# A table of density of states near the Fermi level, mean nearest-neighbour distance and work function for films that contain platinum

Using the unnamed code with PBEsol, the density of states near the Fermi level, mean nearest-neighbour distance and work function were calculated for 20 films that contain platinum, and the table below gives the values.

| crystal | crystal structure | film | DOS within 0.2 eV of the Fermi level (states/eV per atom) | mean nearest-neighbour distance (Å) | work function (eV) |
|---|---|---|---|---|---|
| Co3Ni5Pt2Si20(11-20) | – | 9 Å, Pt at the surface | 0.278 | 2.309 | 4.9 |
| PtTeSe(10-10) | P-3m1 | 13.6 Å | 0.353 | 2.571 | 5.1 |
| MgGa5Pt6(110) | – | 10 Å, Mg at the surface | 0.367 | 2.519 | 3.8 |
| GaPt(110) | – | 10 Å, Ga at the surface | 0.369 | 2.522 | 4.8 |
| Cu4Ag3Pt(11-20) | R3m | 5.4 Å | 0.389 | 2.532 | 4.5 |
| PtSnTe4(100) | C2/m | 16.4 Å | 0.415 | 2.749 | 4.6 |
| PtGe(010) | – | 7 Å, Pt at the surface | 0.425 | 2.460 | 4.8 |
| Al3NiPt2(311) | – | 7 Å, Ni at the surface | 0.441 | 2.453 | 4.3 |
| CoNi2PtSi2Ge2(001) | – | 9 Å, Pt at the surface | 0.465 | 2.355 | 4.7 |
| YGa3Pt(100) | I-4m2 | 8.1 Å | 0.470 | 2.610 | 4.2 |
| YGaPt2(10-10) | – | 11 Å, Pt at the surface | 0.481 | 2.629 | 3.8 |
| Y3Ga3Au2Pt4(10-10) | – | 11 Å, Au at the surface | 0.553 | 2.680 | 3.7 |
| PaPt3(0001) | P6_3/mmc | 5.0 Å | 0.567 | 2.823 | 4.7 |
| Au7Pt2(110) | – | 13 Å, Pt at the surface | 0.608 | 2.733 | 5.3 |
| BaZnGaPt(11-20) | R3m | 8.8 Å | 0.671 | 2.684 | 3.1 |
| Ti2Pd3Pt3(111) | – | 9 Å, Pd at the surface | 0.673 | 2.604 | 5.1 |
| PdPtW(100) | Imm2 | 4.1 Å | 1.015 | 2.600 | 5.0 |
| Co4Pd2Pt(100) | – | 10 Å, Pt at the surface | 1.092 | 2.463 | 5.3 |
| V8Pt(101) | – | 11 Å, V at the surface | 1.112 | 2.460 | 3.8 |
| Ni2Pt(001) | – | 12 Å, Ni at the surface | 1.652 | 2.501 | 4.7 |

With 1.652 states/eV per atom, Ni2Pt(001) shows the highest density of states near the Fermi level of the set, whereas Co3Ni5Pt2Si20(11-20), at 0.278 states/eV per atom, shows the lowest density of states near the Fermi level. Judging from these values, mean nearest-neighbour distance and density of states near the Fermi level are not related in any evident manner. MgGa5Pt6(110) and Ni2Pt(001) have nearly the same mean nearest-neighbour distance, 2.519 Å and 2.501 Å, but clearly different density of states near the Fermi level, 0.367 states/eV per atom and 1.652 states/eV per atom.